Effective hole mass and effective electron mass, crystals that contain zinc

Effective hole mass and effective electron mass were calculated for 12 crystals that contain zinc with PBE in GPAW and are collected below. Relaxation was done separately, with r2SCAN. The mean atomic mass needs no calculation and is given from the formula.

```
crystal                hole mass (mₑ)  electron mass (mₑ)  mean atomic mass (u)
MgZn3O4 (Pm)                      0.7               0.216                  35.6
MgZn2CdO4 (Pm)                    0.6               0.175                  41.4
HfZnO3 (R3c)                      2.7               0.401                  58.4
ZnBe5Cd3Hg3S12 (P31m)             0.4               0.165                  59.8
Zn2CdHgS4 (Cm)                    0.3               0.115                  71.5
Zn2Cd9HgS12 (Cm)                  0.3               0.124                  72.0
Zn3TeSe2 (P6_3mc)                 0.2               0.092                  80.3
Mg3Zn5Te8 (Pmm2)                  0.3               0.119                  88.8
Zn12Te10SeS (P1)                  0.2               0.094                  90.5
Mg3ZnCd2Te6 (P31m)                0.3               0.112                  94.1
Zn2Cd3HgSe6 (Cm)                  0.1               0.047                  95.2
Zn2CdSnTe2Se2 (Cmm2)              0.6               0.410                  96.9
```

In most rows a larger effective hole mass goes with a larger effective electron mass. Exception: MgZn3O4 has the larger effective hole mass (0.7 mₑ vs 0.6 mₑ for Zn2CdSnTe2Se2), but its effective electron mass is smaller (0.216 mₑ vs 0.410 mₑ). Zn2CdSnTe2Se2 has the largest effective electron mass in the table, 0.410 mₑ. Zn2Cd3HgSe6 has the smallest, 0.047 mₑ. Averaged over the 3 crystals that contain oxygen, the effective electron mass is 0.264 mₑ. Over the rest it is 0.142 mₑ.